This entry records basal-plane Drude plasma energy and formation energy for 9 crystals that contain gold. None of the values are measured: each comes from a PBEsol calculation in VASP.

<table>
<tr><th>crystal</th><th>structure</th><th>basal-plane Drude plasma energy (eV)</th><th>formation energy (eV/atom)</th></tr>
<tr><td>InCu2Au</td><td>P-3m1</td><td>8.1</td><td>0.12</td></tr>
<tr><td>LuAu2B2C</td><td>I4/mmm</td><td>5.2</td><td>-0.11</td></tr>
<tr><td>AlCuAu2</td><td>I-4m2</td><td>7.0</td><td>-0.29</td></tr>
<tr><td>InAu2Pd</td><td>I-4m2</td><td>6.7</td><td>-0.28</td></tr>
<tr><td>CuAuBiSb</td><td>P3m1</td><td>7.7</td><td>-0.02</td></tr>
<tr><td>SrAu5</td><td>P6/mmm</td><td>4.7</td><td>-0.44</td></tr>
<tr><td>In2Au2SnSb</td><td>P-4m2</td><td>6.0</td><td>-0.15</td></tr>
<tr><td>AuBi</td><td>P4/mmm</td><td>8.5</td><td>0.06</td></tr>
<tr><td>CuAuSn</td><td>R-3m</td><td>7.6</td><td>-0.04</td></tr>
</table>

On the whole, crystals with a higher basal-plane Drude plasma energy also have a higher formation energy. The tendency is not without exceptions. Compare AlCuAu2 and LuAu2B2C. Although AlCuAu2 has the higher basal-plane Drude plasma energy (7.0 eV, with 5.2 eV for LuAu2B2C), its formation energy is lower, at -0.29 eV/atom against -0.11 eV/atom. For formation energy, the extremes are InCu2Au at 0.12 eV/atom and SrAu5 at -0.44 eV/atom, the former being the highest and the latter the lowest in the set.